# Crystals of space group I4/mmm that contain copper: minimum optical phonon frequency, elastic constant C44, formation energy and elastic constant C13

For each of 10 crystals of space group I4/mmm that contain copper, the table gives the minimum optical phonon frequency, elastic constant C44, formation energy and elastic constant C13 as calculated with PET-OMat-S in UPET 0.3.1.

| crystal | min. optical phonon at Γ (cm⁻¹) | C44 (GPa) | formation energy (eV/atom) | C13 (GPa) |
|---|---|---|---|---|
| Nb2Cu3 | 122.73 | 67 | 0.16 | 142 |
| Cu2Ir | 129.37 | 107 | 0.14 | 175 |
| Ni2Cu2Rh | 99.67 | 103 | 0.09 | 160 |
| CoNi2Cu2 | 112.85 | 106 | 0.09 | 147 |
| TaAl2Cu | -71.00 | 52 | -0.03 | 113 |
| Cu8Pt | 113.17 | 77 | -0.06 | 132 |
| AlCo2Cu2 | 163.19 | 127 | -0.07 | 152 |
| Ti2AlCu | 158.95 | 94 | -0.24 | 109 |
| Al7CuRu8 | 73.69 | 129 | -0.49 | 155 |
| AlCuPd2 | 112.38 | 83 | -0.64 | 142 |

The elastic constant C44 and the elastic constant C13 broadly move together: crystals with a higher elastic constant C44 generally have a higher elastic constant C13. Compare Ti2AlCu with Nb2Cu3: the elastic constant C44 is 94 GPa against 67 GPa, so higher for Ti2AlCu, while the elastic constant C13 of Ti2AlCu is lower, 109 GPa against 142 GPa. Values of elastic constant C44 range from 52 GPa for TaAl2Cu to 129 GPa for Al7CuRu8. Where a phonon frequency in the table is negative, it should be read as imaginary, and the structure is then not stable in this arrangement.